### Table of elastic constant C44 and electronic permittivity for crystals with the Heusler structure

This table lists the elastic constant C44 and electronic permittivity of 7 crystals with the Heusler structure. All values were calculated with PBEsol in Quantum ESPRESSO.

| crystal | C44 (GPa) | electronic relative permittivity |
|---|---|---|
| Cs2BrCl | 7 | 3.08 |
| Cs2IBr | 5 | 3.33 |
| NaLi2Sb | 33 | 9.07 |
| Cs2HgS | 12 | 6.59 |
| NaLi2As | 32 | 7.94 |
| NaLi2P | 33 | 6.95 |
| Cs2HgSe | 13 | 6.72 |

The highest electronic permittivity belongs to NaLi2Sb (9.07). The lowest electronic permittivity belongs to Cs2BrCl (3.08). Compare the elastic constant C44 with the electronic permittivity. On the whole, a higher elastic constant C44 comes with a higher electronic permittivity. Compare Cs2BrCl with Cs2IBr. The elastic constant C44 is 7 GPa for Cs2BrCl and 5 GPa for Cs2IBr. By the tendency, you would expect the opposite of what we find: the electronic permittivity of Cs2BrCl is lower, 3.08 against 3.33. Here is a group series: NaLi2P 6.95, NaLi2As 7.94, NaLi2Sb 9.07. Only one element is swapped, each time for the next one down. The electronic permittivity increases at each step.